# Maximum atomic spin moment and volume per atom of selected crystals that contain oxygen

Calculated values of maximum atomic spin moment and volume per atom are tabulated for 11 crystals that contain oxygen. The method is PBE+U and the program VASP 6.6.1. The mean atomic mass needs no calculation beyond the formula itself.

| crystal | max. spin moment of an atom (μB) | mean atomic mass (u) | volume per atom (Å³) |
|---|---|---|---|
| GdCr3B4O12 (R32) | 6.8 | 27.42 | 10.2 |
| MnCrCu2O4 (C2/c) | 4.5 | 37.25 | 11.6 |
| Mn2P3O10 (P2_1/m) | 4.4 | 24.19 | 12.4 |
| Sr2MnGaO5 (Ima2) | 3.9 | 42.21 | 13.9 |
| Cr6WO12 (R-3) | 3.0 | 36.20 | 14.8 |
| Cr6Cd4O13 (I-43m) | 2.9 | 42.16 | 16.4 |
| NaLaCo6O8 (Pm-3) | 2.6 | 40.22 | 11.8 |
| SrV2Al2O7 (P1) | 1.9 | 29.62 | 14.3 |
| Ni3Sn4PbO12 (Im-3) | 1.8 | 52.51 | 12.0 |
| Sr4VRhO8 (P4/mmm) | 0.9 | 45.17 | 13.9 |
| VCd2BiO6 (Cmc2_1) | 0.0 | 58.07 | 14.7 |

Of all the entries, GdCr3B4O12 has the largest maximum atomic spin moment, at 6.8 μB. The smallest is that of VCd2BiO6, at 0.0 μB. Crystals with a larger maximum atomic spin moment mostly have a lower mean atomic mass. Sr2MnGaO5 and SrV2Al2O7 go against this: Sr2MnGaO5 has the larger maximum atomic spin moment (3.9 μB against 1.9 μB), yet its mean atomic mass is higher (42.21 u against 29.62 u). The 3 crystals that contain vanadium have a mean maximum atomic spin moment of 0.9 μB. The others average 3.7 μB.